The table covers 9 crystals that contain indium. Its columns give the formation energy and mean nearest-neighbour distance, as calculated with PBEsol in VASP.

| crystal | formation energy (eV/atom) | mean nearest-neighbour distance (Å) |
|---|---|---|
| K2InBiI6 (Fm-3m) | -0.973 | 3.32 |
| AlIn4Sb3P2 (R3m) | -0.076 | 2.65 |
| Ga2In3Pt3 (Pmm2) | -0.262 | 2.64 |
| GaIn4Sb2As3 (Cm) | -0.137 | 2.61 |
| AlGa4In2As7 (Imm2) | -0.280 | 2.50 |
| AlIn3As2P2 (Cm) | -0.260 | 2.49 |
| Al2In4As3N3 (Pmm2) | -0.149 | 2.23 |
| La4InCuO8 (C2/m) | -2.685 | 2.17 |
| InB3P4 (P-43m) | 0.037 | 2.09 |

The smallest mean nearest-neighbour distance is found for InB3P4, with 2.09 Å. The largest is found for K2InBiI6, with 3.32 Å. In this table, the formation energy and the mean nearest-neighbour distance show no clear relation.